### Crystals of space group R-3m that contain oxygen: effective electron mass, transverse speed of sound and band gap

The following table gives calculated values of effective electron mass, transverse speed of sound and band gap for 7 crystals of space group R-3m that contain oxygen. All values were obtained with r2SCAN in VASP 6.6.1.

```
crystal	electron mass (mₑ)	transverse speed of sound (km/s)	band gap (eV)
Mg2AlGa3O8	0.3	4.338	4.3
InCuO2	0.5	2.443	0.7
SrCaO2	0.5	3.997	3.9
Sn2SeO3	0.3	2.841	2.1
NiO	1.1	3.842	2.3
Sn2SO3	0.3	3.081	2.4
Mg2Al3GaO8	0.4	5.051	5.3
```

Within this set, the highest transverse speed of sound belongs to Mg2Al3GaO8 (5.051 km/s), while the lowest transverse speed of sound is found for InCuO2 (2.443 km/s). Crystals with a larger band gap tend, on the whole, to have a higher transverse speed of sound as well. One departure concerns Sn2SO3 and NiO. With a band gap of 2.4 eV, Sn2SO3 exceeds NiO (2.3 eV), while its transverse speed of sound, at 3.081 km/s, is lower than that of NiO, at 3.842 km/s.